Calculated mean nearest-neighbour distance, maximum zone-centre phonon frequency without LO shift and minimum optical phonon frequency for 8 crystals that contain silicon follow. Method: Vashishta, program: LAMMPS.

```
crystal  structure  mean nearest-neighbour distance (Å)  max. phonon at Γ, no LO shift (cm⁻¹)  min. optical phonon at Γ (cm⁻¹)
SiC           P3m1                                1.884                                1028.8                            152.2
SiC         P6_3mc                                1.882                                1047.1                            185.1
SiC       wurtzite                                1.876                                1009.4                            262.9
SiO2         Fd-3m                                1.614                                 559.2                           -149.0
SiO2      P6_3/mmc                                1.609                                 569.7                           -156.0
SiO2          C2/c                                1.605                                 563.9                             69.6
SiO2        P6_222                                1.595                                 591.9                           -101.0
SiO2        P6_422                                1.595                                 591.5                           -100.7
```

In most pairs of crystals, the one with the higher minimum optical phonon frequency also has the higher maximum zone-centre phonon frequency without LO shift. The tendency does not hold for SiO2 (C2/c) and SiO2 (P6_222). Despite a higher minimum optical phonon frequency (69.6 cm⁻¹ against -101.0 cm⁻¹), SiO2 (C2/c) has a lower maximum zone-centre phonon frequency without LO shift, 563.9 cm⁻¹ against 591.9 cm⁻¹.

Averaged over the 3 crystals that contain carbon, minimum optical phonon frequency is 200.1 cm⁻¹. Over the remaining crystals it is -87.4 cm⁻¹. Of all entries, SiC (wurtzite) shows the highest minimum optical phonon frequency (262.9 cm⁻¹) and SiO2 (P6_3/mmc) the lowest (-156.0 cm⁻¹). Negative entries in the phonon table stand for imaginary frequencies. Where one appears, the structure is not stable in this form.